The values of Fermi velocities in this table are calculated, not measured. They come from BLYP runs in SIESTA for 7 crystals of two elements. The geometries used here come from an earlier relaxation with PBE. Mean atomic masses are taken from the formulas.

| crystal | mean atomic mass (u) | mean Fermi velocity (×10⁵ m/s) |
|---|---|---|
| NbW (Cmmm) | 138.4 | 7.932 |
| Ag3Ge (Cu3Au type) | 99.1 | 10.202 |
| FeAg3 (Fm-3m) | 94.9 | 3.971 |
| CrSe (NiAs type) | 65.5 | 3.403 |
| Ni3Ge (Cu3Au type) | 62.2 | 1.617 |
| FeNi3 (Fm-3m) | 58.0 | 2.527 |
| TiCu (WC type) | 55.7 | 2.685 |

Sorting by mean atomic mass roughly sorts by Fermi velocity in the same direction. The match is not exact. Compare Ni3Ge with TiCu. The mean atomic mass of Ni3Ge is higher, at 62.2 u versus 55.7 u. Its Fermi velocity, at 1.617 ×10⁵ m/s versus 2.685 ×10⁵ m/s, is lower all the same. Ag3Ge has the highest Fermi velocity in the table, at 10.202 ×10⁵ m/s. Ni3Ge has the lowest, at 1.617 ×10⁵ m/s.